We calculated the ionisation energy, electron affinity and minimum direct gap of 8 films with (010) faces with TPSS, using VASP 6.6.1. The values are collected below. Before these calculations, all structures had been relaxed with PBEsol.

| crystal | crystal structure | film | ionisation energy (eV) | electron affinity (eV) | minimum direct gap (eV) |
|---|---|---|---|---|---|
| Ge2TeS(010) | Cm | 6.0 Å | 4.741 | 4.14 | 0.743 |
| Ga3InSbAs3(010) | Cm | 10.4 Å | 4.809 | 4.12 | 0.813 |
| In3As2P(010) | Imm2 | 19.2 Å | 4.902 | 4.22 | 0.681 |
| AlBN2(010) | Pmc2_1 | 5.0 Å | 5.113 | 3.15 | 1.992 |
| LaYSc2O6(010) | Cm | 3.5 Å | 5.168 | 2.06 | 3.125 |
| TiSiN2O(010) | Cc | 5.8 Å | 5.211 | 3.17 | 2.047 |
| Al3AsP2(010) | Imm2 | 5.9 Å | 5.388 | 5.15 | 0.649 |
| GeSe2(010) | Fdd2 | 21.6 Å | 5.910 | 4.33 | 1.585 |

The minimum direct gap mostly runs against the electron affinity. A crystal whose electron affinity is larger usually has a smaller minimum direct gap. GeSe2(010) goes against this tendency. Its electron affinity is larger than that of Ge2TeS(010) (4.33 eV against 4.14 eV), yet its minimum direct gap is larger (1.585 eV against 0.743 eV). The 3 crystals that contain arsenic have a mean minimum direct gap of 0.714 eV, the others one of 1.898 eV.